Below are calculated values of the bulk modulus, longitudinal speed of sound and formation energy for 9 crystals of space group Pmm2. The method is PBEsol, and the program is the unnamed code.

| crystal | bulk modulus (GPa) | longitudinal speed of sound (km/s) | formation energy (eV/atom) |
|---|---|---|---|
| MgTi2PbO6 | 65 | 4.15 | -2.5953 |
| RbCeSeO | 29 | 3.13 | -1.8211 |
| TaVN2 | 348 | 7.81 | -1.2961 |
| Ta2WMoN4 | 375 | 6.69 | -0.8575 |
| ZnCdSeS | 63 | 4.26 | -0.6558 |
| MgZn5Te6 | 47 | 3.75 | -0.4622 |
| Al2In2SbAsP2 | 64 | 4.92 | -0.2521 |
| AlGaSbP | 66 | 5.21 | -0.2356 |
| CuPtMo2 | 266 | 5.37 | -0.0745 |

The longitudinal speed of sound is highest for TaVN2, with 7.81 km/s. It is lowest for RbCeSeO, with 3.13 km/s. Crystals with a higher bulk modulus mostly have a higher longitudinal speed of sound as well. There are exceptions. MgTi2PbO6 and ZnCdSeS go against this tendency. The bulk modulus of MgTi2PbO6 is higher, 65 GPa against 63 GPa. Yet its longitudinal speed of sound is lower, 4.15 km/s against 4.26 km/s.

Not every crystal here has been made. Calculations of this kind cannot tell whether it can be. Some are known only on paper.